The estimated Vickers hardness and transverse speed of sound tabulated here were calculated for 14 crystals of four elements. The calculations used PBE and were run in VASP 6.6.1.

| crystal | estimated Vickers hardness (GPa) | transverse speed of sound (km/s) |
|---|---|---|
| B6Sb3AsP2 (P31m) | 15.9 | 4.54 |
| Al3GaP2N2 (Pm) | 10.1 | 4.50 |
| Al3InP2N2 (Pm) | 8.6 | 3.95 |
| Al2GaAsP2 (Imm2) | 6.9 | 3.70 |
| AlGa2As2P (I-4m2) | 6.5 | 3.20 |
| AlGaIn2P4 (Pmm2) | 5.8 | 3.12 |
| Ga2InAs2P (Imm2) | 5.6 | 2.75 |
| AlGaSbP (R3m) | 5.6 | 3.00 |
| Al2In2As3P (Pmm2) | 5.0 | 2.76 |
| AlGaSbAs (P3m1) | 5.0 | 2.69 |
| AlIn3As3P (Pm) | 4.5 | 2.49 |
| GaInSbP (Pmm2) | 4.3 | 2.40 |
| Ga2In3Sb2As3 (R3m) | 3.7 | 2.16 |
| AlGaIn2Sb4 (Pmm2) | 3.4 | 2.12 |

Of the crystals listed, B6Sb3AsP2 has the highest transverse speed of sound, at 4.54 km/s, and AlGaIn2Sb4 the lowest transverse speed of sound, at 2.12 km/s. The estimated Vickers hardness and the transverse speed of sound broadly rise together: entries whose estimated Vickers hardness is higher mostly have a transverse speed of sound that is higher too. Ga2InAs2P and Al2In2As3P illustrate an exception: the estimated Vickers hardness of Ga2InAs2P (5.6 GPa) is higher than that of Al2In2As3P (5.0 GPa), but the transverse speed of sound of Ga2InAs2P (2.75 km/s) is lower than that of Al2In2As3P (2.76 km/s).